For 12 crystals of space group Cmc2_1, I calculated the density, band gap and effective hole mass with PBE in GPAW. The results are in the table below.

```
crystal    density (g/cm³)  band gap (eV)  hole mass (mₑ)
K3SbS4               2.492            2.1           1.656
Al3AsP2              2.770            1.9           0.385
Al3As2P              3.199            1.8           0.330
Si2P2O               2.342            1.5           0.844
Li2S3                1.885            1.4           1.379
Cs2S3                3.269            1.3           3.962
K3BiS4               3.031            1.2           1.446
MgZnCdS2O            4.122            1.2           0.624
Cs2TeSe2             4.446            0.8           1.613
Cs2Se3               4.128            0.8           2.611
CdPb2As2             7.863            0.4           0.258
Ag2GeS3              4.628            0.4           0.885
```

The band gap and the density tend to move in opposite directions: crystals with a larger band gap mostly show a lower density. An exception can be seen in Al3AsP2, whose band gap (1.9 eV) is larger than that of Li2S3 (1.4 eV), while its density (2.770 g/cm³) is higher than that of Li2S3 (1.885 g/cm³). Band gaps calculated with PBE are usually smaller than measured ones.